Effective electron mass and effective hole mass for crystals of four elements, as calculated

For 14 crystals of four elements, the table gives the effective electron mass and effective hole mass. These are calculated values, obtained with SCAN in GPAW 26.7.0. The crystal structures used here had been relaxed beforehand with PBE. The mean atomic mass is not a result of the calculations. It follows directly from the formula of each crystal.

| crystal | structure | electron mass (mₑ) | hole mass (mₑ) | mean atomic mass (u) |
|---|---|---|---|---|
| ZnIn4HgS8 | F-43m | 0.103 | 1.050 | 70 |
| Al2Ga4As3P3 | Cm | 0.109 | 0.224 | 54 |
| MgZn2CdSe4 | P-42m | 0.135 | 0.330 | 73 |
| MgCd3Se2S2 | P3m1 | 0.155 | 0.430 | 73 |
| BeCd3Se2S2 | P3m1 | 0.156 | 0.451 | 71 |
| Al3SbAsP | P3m1 | 0.340 | 0.252 | 51 |
| KAs4IO6 | P6/mmm | 0.371 | 1.097 | 47 |
| Hf2SiGeO8 | Immm | 0.406 | 1.693 | 49 |
| AgHgAsS3 | Cc | 0.538 | 1.158 | 80 |
| NaCNO | R3m | 0.637 | 2.566 | 16 |
| Ca2ZrTiO6 | Fm-3m | 0.646 | 1.268 | 32 |
| Li2NbBiO6 | R-3 | 0.656 | 2.119 | 41 |
| Sr2ZrTiO6 | Fm-3m | 0.664 | 1.266 | 41 |
| Ba2ZrTiO6 | Fm-3m | 0.669 | 1.215 | 51 |

Of all the crystals in the table, Ba2ZrTiO6 has the largest effective electron mass, 0.669 mₑ, and ZnIn4HgS8 the smallest, 0.103 mₑ. On the whole, the effective hole mass is larger where the effective electron mass is larger, although this is a tendency and not a strict rule. Al3SbAsP and ZnIn4HgS8 go against the tendency. Although the effective electron mass of Al3SbAsP is larger (0.340 mₑ versus 0.103 mₑ), its effective hole mass is smaller than that of ZnIn4HgS8 (0.252 mₑ versus 1.050 mₑ). A further exception is found for Ba2ZrTiO6 and NaCNO. The effective electron mass of Ba2ZrTiO6 is larger (0.669 mₑ against 0.637 mₑ), but its effective hole mass of 1.215 mₑ is smaller than the 2.566 mₑ of NaCNO. Splitting the table in two, we find a mean effective electron mass of 0.578 mₑ for the 7 crystals that contain oxygen and of 0.219 mₑ for the rest.